We calculated the band gaps of 17 crystals of space group R-3m that contain antimony using HSE06@PBE as implemented in GPAW, and the results are collected in the following table. The crystal structures used in these calculations had previously been relaxed at the PBE level. The mean atomic mass requires no calculation, as it is fixed by the chemical formula.

```
crystal      band gap (eV)  mean atomic mass (u)
TlSbTe2              0.404                   145
Na5AuSb2             0.777                    69
LiSbTe2              1.061                    96
Rb5AuSb2             1.194                   108
K2NaAu3Sb2           1.305                   117
Cs5AuSb2             1.306                   138
LiSbO2               1.430                    40
KSbS2                1.558                    56
Rb3Au3Sb2            1.669                   136
Pb4BiSb3O14          2.196                    74
B6Sb                 2.810                    27
Si4BiSb3O14          2.936                    41
Sn4BiSb3O14          3.061                    58
Zr4BiSb3O14          3.212                    53
PbSb2O6              3.457                    61
NaSbF4               5.004                    37
NaLiSb2F12           7.176                    31
```

In general, a larger band gap goes along with a lower mean atomic mass in this set. For Rb3Au3Sb2 and Na5AuSb2 the tendency does not hold. With 1.669 eV, the band gap of Rb3Au3Sb2 is larger than the 0.777 eV of Na5AuSb2, yet its mean atomic mass, 136 u, is higher than 69 u. Averaged over the 5 crystals that contain gold, the band gap is 1.250 eV, compared with 2.859 eV for the others. The band gap ranges from 0.404 eV for TlSbTe2 to 7.176 eV for NaLiSb2F12.